### Computed values of defect formation energy and maximum shift of a host atom for point defects in crystals that contain chlorine

The table below lists the defect formation energy and maximum shift of a host atom of 15 point defects in crystals that contain chlorine, as I calculated them with SevenNet-l3i5 in SevenNet 0.13.0.

```
crystal      crystal structure                                                                      defect  defect formation energy (eV)  max. shift of a host atom (Å)
MgH4Cl2O2                 C2/m                                           Li interstitial, cell of 37 atoms                        −1.088                           1.15
CsK3Cl4                  Pm-3m                                          K-on-Cs antisite, cell of 32 atoms                        −0.287                           0.15
Na3I2Cl                  P-3m1                                           Na interstitial, cell of 25 atoms                        −0.206                           0.40
LaBi2ClO4               P4/mmm                                            O interstitial, cell of 33 atoms                         1.222                           0.26
Cs4TiGeCl12               R-3m                                 Cl vacancy (next to 1 Ti), cell of 35 atoms                         1.513                           0.34
LaTeCl                    Pnma                                                Te vacancy, cell of 23 atoms                         2.357                           0.28
BaClF                   P4/nmm                                                Cl vacancy, cell of 23 atoms                         3.258                           0.06
Li6BrCl5                  P2/m                                  Cl vacancy (site 2 of 3), cell of 23 atoms                         3.308                           0.17
YH2Cl                   P6/mmm                                                Cl vacancy, cell of 31 atoms                         3.507                           0.11
LiCl                      Immm  Li interstitial, +1.6% biaxial strain in the (110) plane, cell of 33 atoms                         3.562                           0.41
Na6BrCl5                  C2/m                        Na vacancy (next to 1 Br and 5 Cl), cell of 35 atoms                         3.643                           0.17
KNaCl2                    R-3m                                                 K vacancy, cell of 27 atoms                         3.806                           0.13
CsMgCl3               P6_3/mmc                                                Cs vacancy, cell of 29 atoms                         3.960                           0.07
Cs2Tl2Cl3F3                R3m                                 Cs vacancy (12-fold site), cell of 29 atoms                         4.079                           0.62
AlCl3                     R-3c                                         Al-on-Cl antisite, cell of 32 atoms                         8.935                           0.32
```

The defect formation energy ranges from −1.088 eV for the Li interstitial in MgH4Cl2O2 to 8.935 eV for the Al-on-Cl antisite in AlCl3. Sorting the crystals by defect formation energy does not bring their maximum shift of a host atom into any recognisable order.

I consider only neutral defects, with energies given for atoms exchanged with the pure elements.